The following table gives calculated density and band gap for 11 crystals that contain oxygen. The calculations used PBE as implemented in VASP.

| crystal | structure | density (g/cm³) | band gap (eV) |
|---|---|---|---|
| Li5NbO5 | C2/m | 3.169 | 3.10 |
| BaLaTiAlO6 | F-43m | 6.163 | 2.78 |
| HfTi3O8 | C2/m | 5.576 | 1.92 |
| SiGeO4 | I4_1/amd | 4.777 | 1.80 |
| HfSn2Pb3O9 | P4/mmm | 9.250 | 1.66 |
| La2TaAlO7 | Cmmm | 6.155 | 0.66 |
| Sr2RuPbO6 | P4/mmm | 6.624 | 0.00 |
| BiVO4 | P-4m2 | 7.247 | 0.00 |
| IrWO4 | Pmmm | 10.742 | 0.00 |
| HfNbO4 | R-3m | 8.703 | 0.00 |
| Hf3O8 | Cmmm | 7.218 | 0.00 |

Where the band gap is larger, the density is usually lower. Take HfSn2Pb3O9 and Sr2RuPbO6. The band gap of HfSn2Pb3O9 is larger, 1.66 eV against 0.00 eV, but its density, 9.250 g/cm³, is higher than that of Sr2RuPbO6, 6.624 g/cm³. IrWO4 shows the highest density in the table (10.742 g/cm³), while Li5NbO5 shows the lowest density (3.169 g/cm³). Calculations of this kind do not establish whether all of these crystals can be synthesized, and some of them exist only as theoretical structures.